**Crystals of four elements compared by mean nearest-neighbour distance and density**

The table lists the mean nearest-neighbour distance and density of 11 crystals of four elements, calculated with PBEsol in the unnamed plane-wave code.

| crystal | mean nearest-neighbour distance (Å) | density (g/cm³) |
|---|---|---|
| Ti3Nb3Al2C4 (P-3m1) | 2.248 | 5.7 |
| AlGa3As2N2 (Cmm2) | 2.100 | 5.3 |
| In8Ag6BiSb (Cm) | 2.840 | 8.6 |
| AlGa3Bi3N (Pmm2) | 2.481 | 7.3 |
| Na2LiCuSe2 (P-6m2) | 2.628 | 3.9 |
| Al4As2PN (R3m) | 2.225 | 3.3 |
| CdHgTeSe (Pmm2) | 2.698 | 6.9 |
| LaPt2B2C (I4/mmm) | 1.951 | 11.8 |
| TaV5CN5 (P3m1) | 2.050 | 8.1 |
| Na2Mg2SbP (Cm) | 2.708 | 2.5 |
| La2CdNiSb4 (P-4m2) | 2.960 | 7.8 |

No clear link between mean nearest-neighbour distance and density appears in these values. The density is highest for LaPt2B2C, at 11.8 g/cm³, and lowest for Na2Mg2SbP, at 2.5 g/cm³. Mean density: 8.5 g/cm³ for the 3 crystals that contain carbon, 5.7 g/cm³ for the rest. The mean nearest-neighbour distance hardly separates CdHgTeSe (2.698 Å) from Na2Mg2SbP (2.708 Å), but the density does: 6.9 g/cm³ against 2.5 g/cm³.